# Table of effective hole mass and mean nearest-neighbour distance for crystals that contain zirconium

The following table holds calculated values. It gives the effective hole mass and mean nearest-neighbour distance for 18 crystals that contain zirconium. The calculations used PBE+D3(BJ) in VASP 6.6.1. The mean atomic mass is fixed by the composition. It was not calculated.

```
crystal	structure	mean atomic mass (u)	hole mass (mₑ)	mean nearest-neighbour distance (Å)
ZrHf3Se4S4	P3m1	89	0.291	2.58
Zr2SeS3	P-3m1	60	0.291	2.59
ZrHf3Se3S5	Pm	85	0.292	2.57
ZrHfSn2Se2S6	P3m1	71	0.310	2.59
Zr4SeS7	Pm	56	0.340	2.56
ZrPtSe2S2	P2/m	85	0.481	2.50
ZrGePb2O6	Pmm2	67	0.535	2.01
ZrSnSe2S2	P-3m1	72	0.541	2.64
ZrPbI2O2	P4mm	97	0.569	2.58
ZrHf2TiS8	C2/m	63	0.587	2.49
ZrTiI8	C2	115	0.609	2.72
ZrHfSeS5	Pm	64	0.622	2.38
ZrHfI8	P2	128	0.626	2.77
Zr4Hf3SnS16	C2/m	64	0.630	2.54
Zr2HfSnS8	Cm	61	0.638	2.54
ZrHf3S8	C2/m	74	0.649	2.54
Zr2Hf3S10	C2/m	69	0.651	2.54
BaZrI2O2	P4mm	86	0.714	2.63
```

Knowing the mean nearest-neighbour distance of a crystal here says little about its effective hole mass. Zr4SeS7 and Zr4Hf3SnS16 have nearly the same mean nearest-neighbour distance, 2.56 Å and 2.54 Å. Their effective hole mass differs clearly, with 0.340 mₑ against 0.630 mₑ.